**Transverse speed of sound, minimum optical phonon frequency, Poisson's ratio and shear modulus for a set of crystals of three elements**

The following values of the transverse speed of sound, minimum optical phonon frequency, Poisson's ratio and shear modulus refer to 15 crystals of three elements and were obtained from PET-MAD-S 1.6+D3(BJ) calculations performed with UPET 0.3.1.

| crystal | transverse speed of sound (km/s) | min. optical phonon at Γ (cm⁻¹) | Poisson's ratio | shear modulus (GPa) |
|---|---|---|---|---|
| CaMoN2 (P6_3/mmc) | 5.119 | 118.1 | 0.210 | 160.51 |
| TaNbP2 (Imm2) | 3.362 | 151.8 | 0.256 | 101.20 |
| Y3In5N8 (Cmm2) | 3.584 | 113.0 | 0.260 | 96.55 |
| AlGa4P5 (I-4) | 3.599 | 114.0 | 0.248 | 49.56 |
| AlGa4As5 (I-4) | 2.852 | 92.0 | 0.250 | 40.92 |
| Ca2NF (P-3m1) | 3.317 | 66.2 | 0.301 | 33.76 |
| LiHgP (half-Heusler) | 2.172 | 153.3 | 0.263 | 33.58 |
| Cd2TeS (P3m1) | 1.629 | 34.8 | 0.366 | 14.37 |
| PdPtTe4 (P2_1/c) | 1.181 | 39.0 | 0.421 | 12.80 |
| Ba3CaCl8 (Pm-3m) | 1.930 | 26.7 | 0.349 | 12.49 |
| Mg4HgTe5 (Imm2) | 1.613 | 23.2 | 0.354 | 12.10 |
| Hg3SeS2 (P3m1) | 1.253 | 14.4 | 0.395 | 12.06 |
| Hg3SeS2 (R3) | 1.252 | 18.4 | 0.395 | 12.03 |
| AgC2N3 (Cmcm) | 1.640 | 21.7 | 0.321 | 9.53 |
| CsKF2 (P4/mmm) | 1.434 | -49.1 | 0.366 | 7.73 |

The Poisson's ratio and the transverse speed of sound tend to move in opposite directions: where the Poisson's ratio is higher, the transverse speed of sound is mostly lower. One departure from this pattern concerns Y3In5N8 and AlGa4As5. The Poisson's ratio of Y3In5N8 is higher (0.260 against 0.250), while its transverse speed of sound is higher (3.584 km/s against 2.852 km/s). In the table below, a negative frequency denotes an imaginary mode. Its presence indicates that the structure is not stable in this form.